So what we're looking at is Poisson's ratio and bulk modulus for 7 crystals that contain yttrium, all calculated with LDA in GPAW 26.7.0.

| crystal | structure | Poisson's ratio | bulk modulus (GPa) |
|---|---|---|---|
| KYS2 | R-3m | 0.24 | 52.7 |
| LiYS2 | R-3m | 0.25 | 57.4 |
| YIn | CsCl type | 0.35 | 70.5 |
| YZn | CsCl type | 0.29 | 72.6 |
| YPtSb | half-Heusler | 0.30 | 117.3 |
| YAlRh3 | cubic perovskite | 0.37 | 143.2 |
| YNi2 | cubic Laves | 0.33 | 147.3 |

There's a tendency here. Where the bulk modulus is higher, the Poisson's ratio is usually higher as well. Not every crystal fits, though. YPtSb has a bulk modulus of 117.3 GPa against 70.5 GPa for YIn, but its Poisson's ratio, at 0.30, is lower than the 0.35 of YIn.